# Crystals with the wurtzite structure: calculated transverse speed of sound, lattice parameter a and longitudinal speed of sound

The following values of transverse speed of sound, lattice parameter a and longitudinal speed of sound for 8 crystals with the wurtzite structure are calculated, not measured. The calculations used SevenNet-0+D3(BJ) as implemented in SevenNet.

| crystal | transverse speed of sound (km/s) | a (Å) | longitudinal speed of sound (km/s) |
|---|---|---|---|
| AlN | 5.57 | 3.107 | 10.1 |
| ZnO | 2.57 | 3.265 | 5.8 |
| CdTe | 1.20 | 4.611 | 3.0 |
| CdS | 1.67 | 4.151 | 4.0 |
| GaN | 3.80 | 3.197 | 7.1 |
| InN | 2.63 | 3.551 | 5.2 |
| ZnSe | 2.06 | 3.998 | 4.2 |
| CdSe | 1.44 | 4.331 | 3.5 |

Ordering the table by lattice parameter a gives precisely the reverse sequence to ordering it by longitudinal speed of sound. The lattice parameter a is largest for CdTe, at 4.611 Å, and smallest for AlN, at 3.107 Å. Crystals that contain cadmium, of which there are 3, have a mean lattice parameter a of 4.364 Å. The rest average 3.424 Å. Along the series CdS 4.151 Å, CdSe 4.331 Å, CdTe 4.611 Å, in which one element is replaced by the next down its group, the lattice parameter a rises at each step.